## Computed elastic constant C33, elastic constant C11 and mean nearest-neighbour distance of crystals of two elements

I ran MACE-MPA-0 calculations in MACE for 12 crystals of two elements, and the table gives the elastic constant C33, elastic constant C11 and mean nearest-neighbour distance that came out of them.

```
crystal  structure  C33 (GPa)  C11 (GPa)  mean nearest-neighbour distance (Å)
LiC       I4_1/acd       78.5      90.31                               1.7207
RuO2        rutile      368.5     261.28                               1.9775
Ta2B     CdI2 type      393.0     409.62                               2.2591
Zr2N        rutile      301.3     159.70                               2.2721
Zr3C        P6_322      202.2     160.16                               2.2984
La2O3        P-3m1      122.9     182.66                               2.4411
MgS       wurtzite       76.5      81.83                               2.4657
Ga2W      P6_3/mmc      202.1     140.66                               2.5407
W4Mo3         I4mm      417.3     316.17                               2.6658
PdIr        P4/mmm      348.1     444.09                               2.7357
NbTe4       P4/mcc       73.3      91.95                               2.8985
InAg5        P-62m      114.0     100.81                               2.9725
```

The highest elastic constant C33 in the table belongs to W4Mo3, at 417.3 GPa, and the lowest to NbTe4, at 73.3 GPa. Crystals with a higher elastic constant C11 mostly have a higher elastic constant C33 as well. The tendency does not hold for La2O3 and Zr2N. The elastic constant C11 of La2O3 is 182.66 GPa and that of Zr2N is 159.70 GPa, but the elastic constant C33 of La2O3, 122.9 GPa, is lower than the 301.3 GPa of Zr2N.